The table lists the ionisation energy and electron affinity of 8 films with (110) faces. All values were calculated with r2SCAN in the unnamed plane-wave code.

| crystal | crystal structure | film | ionisation energy (eV) | electron affinity (eV) |
|---|---|---|---|---|
| LiF(110) | rock salt | 12.9 Å | 7.56 | 0.6 |
| YSc2N3(110) | I4/mmm | 6.9 Å | 3.27 | 2.7 |
| Cs2YAgF6(110) | Fm-3m | 13.3 Å | 5.99 | 2.8 |
| MgVO3(110) | Cmcm | 4.7 Å | 5.12 | 3.1 |
| SiO2(110) | rutile | 15.0 Å | 8.24 | 3.5 |
| ZnCdO2(110) | P4/mmm | 9.2 Å | 4.68 | 4.4 |
| HfCu2Se3(110) | C2/m | 11.2 Å | 5.47 | 4.4 |
| In2Ge2O7(110) | C2/m | 15.7 Å | 7.71 | 5.3 |

Of all entries, In2Ge2O7(110) shows the largest electron affinity, 5.3 eV. At the other end is LiF(110), with 0.6 eV. Plotted against the electron affinity, the ionisation energy shows no clear pattern. Among the 4 crystals that contain oxygen, the mean electron affinity is 4.1 eV. Among the others it is 2.6 eV.